# Films that contain ruthenium: calculated work function and density of states near the Fermi level

I calculated the work function and density of states near the Fermi level of 9 films that contain ruthenium with PBEsol, using VASP, and collect the results in the table below.

```
crystal        crystal structure                     film  work function (eV)  DOS within 0.2 eV of the Fermi level (states/eV per atom)
Pt2Ru3(001)                    –   9 Å, Pt at the surface               5.482                                                      1.044
Pd2Ru(111)                     –  13 Å, Ru at the surface               5.404                                                      1.634
RhRu2(001)                  Cmcm                    6.4 Å               5.226                                                      1.373
NiCuRu(010)                 Imm2                    3.6 Å               5.095                                                      1.385
AgIrRu(0001)                   –  13 Å, Ag at the surface               4.979                                                      0.760
Ta5RuW4(110)                   –   9 Å, Ru at the surface               4.800                                                      0.788
Ta2CoRu(110)              P4/mmm                    4.3 Å               4.375                                                      0.841
RuO2(001)                 rutile                    7.7 Å               4.365                                                      0.487
Nb2RuWN3(100)               Imm2                   10.5 Å               3.749                                                      0.493
```

In this set, the work function is largest for Pt2Ru3(001) and smallest for Nb2RuWN3(100), at 5.482 eV and 3.749 eV respectively. On the whole, the work function rises with the density of states near the Fermi level: where the density of states near the Fermi level is higher, the work function is mostly larger too. This does not hold for NiCuRu(010) and Pt2Ru3(001). Although NiCuRu(010) has the higher density of states near the Fermi level (1.385 states/eV per atom against 1.044 states/eV per atom), its work function (5.095 eV) is smaller than that of Pt2Ru3(001) (5.482 eV). The comparison of Ta2CoRu(110) with AgIrRu(0001) runs against the tendency too: the density of states near the Fermi level is higher for Ta2CoRu(110) (0.841 states/eV per atom) than for AgIrRu(0001) (0.760 states/eV per atom), but the work function of Ta2CoRu(110) (4.375 eV) is smaller than the 4.979 eV I calculate for AgIrRu(0001).